Table: minimum optical phonon frequency and elastic constant C12 of crystals of space group P3m1

Below: minimum optical phonon frequency and elastic constant C12 for 7 crystals of space group P3m1, as calculated with SevenNet-l3i5+D3(BJ) in SevenNet.

| crystal | min. optical phonon at Γ (cm⁻¹) | C12 (GPa) |
|---|---|---|
| CdPb2I6 | 10 | 12.9 |
| HgPb2I6 | 10 | 16.8 |
| ZnPb2I6 | 10 | 21.3 |
| Ga4TeSe3 | 15 | 28.0 |
| Zn2Cd5HgSe8 | 14 | 43.7 |
| Ge2SeS3 | 24 | 43.9 |
| LuYO3 | 116 | 155.8 |

Crystals with a higher minimum optical phonon frequency mostly had a higher elastic constant C12 as well. Against this tendency, the elastic constant C12 of Ga4TeSe3 (28.0 GPa) was lower than that of Zn2Cd5HgSe8 (43.7 GPa), even though Ga4TeSe3 had the higher minimum optical phonon frequency (15 cm⁻¹ against 14 cm⁻¹). For the 3 crystals that contain lead, the mean elastic constant C12 came to 17.0 GPa. For the remaining crystals it came to 67.9 GPa. Series: ZnPb2I6 21.3 GPa, CdPb2I6 12.9 GPa, HgPb2I6 16.8 GPa. Down the group, the elastic constant C12 neither rose nor fell all the way. The elastic constant C12 was highest for LuYO3 (155.8 GPa) and lowest for CdPb2I6 (12.9 GPa).